Computed maximum atomic spin moment and Fermi velocity for crystals that contain iron

The table below lists the calculated maximum atomic spin moment and Fermi velocity of 7 crystals that contain iron. All values were obtained with PBE in ABINIT. The crystal structures used here had been relaxed beforehand with a different method, PBEsol.

```
crystal     structure  max. spin moment of an atom (μB)  mean Fermi velocity (×10⁵ m/s)
MnFeTe2         P-3m1                             3.352                           3.430
FeRh        CsCl type                             3.124                           3.148
Fe2Ni    antifluorite                             2.806                           2.788
CaFeO2         P4/mmm                             2.719                           3.721
FeSi        rock salt                             1.238                           2.558
FeSi      zinc blende                             1.115                           2.020
CrFeTe2         P-3m1                             0.001                           1.507
```

The Fermi velocity and the maximum atomic spin moment largely move together, so a higher Fermi velocity mostly comes with a larger maximum atomic spin moment. An exception is CaFeO2: its Fermi velocity is higher than that of FeRh (3.721 ×10⁵ m/s against 3.148 ×10⁵ m/s), yet its maximum atomic spin moment is smaller (2.719 μB against 3.124 μB). Of all the entries, MnFeTe2 reaches the largest maximum atomic spin moment, 3.352 μB, whereas CrFeTe2 shows the smallest, 0.001 μB.